We used UPET with PET-OMat-S to calculate the volume per atom and density of 10 crystals that contain zirconium. The table shows the values. The mean atomic mass follows directly from the formula and was not calculated.

| crystal | volume per atom (Å³) | mean atomic mass (u) | density (g/cm³) |
|---|---|---|---|
| SrCaZr2O6 (P4/mmm) | 14.347 | 40.61 | 4.7 |
| ZrSnO4 (P-4m2) | 11.827 | 45.66 | 6.4 |
| Zr2HfGeO8 (Pmm2) | 11.278 | 46.80 | 6.9 |
| ZrHfTi3N5 (Imm2) | 10.613 | 48.34 | 7.6 |
| Zr3HfO8 (Amm2) | 11.478 | 48.35 | 7.0 |
| BaSrZrSnO6 (F-43m) | 14.565 | 53.09 | 6.1 |
| Zr3W2N5 (P-6m2) | 11.453 | 71.14 | 10.3 |
| ZrRuP (P-62m) | 15.344 | 74.42 | 8.1 |
| Zr2WSi2 (P4/mbm) | 17.108 | 84.49 | 8.2 |
| ZrHfWMo3 (R3m) | 18.305 | 123.57 | 11.2 |

There is a tendency for the mean atomic mass to increase with the density. Zr2HfGeO8 and BaSrZrSnO6 go against this tendency. The density of Zr2HfGeO8 is higher (6.9 g/cm³ against 6.1 g/cm³), yet its mean atomic mass is lower (46.80 u against 53.09 u). Density is the mean atomic mass divided by the volume per atom. For BaSrZrSnO6, the volume per atom of 14.565 Å³ is above the 11.278 Å³ of Zr2HfGeO8. This more than offsets its heavier atoms, so BaSrZrSnO6 is the less dense crystal. The 3 crystals that contain tungsten have a mean density of 9.9 g/cm³. The others have a mean of 6.7 g/cm³.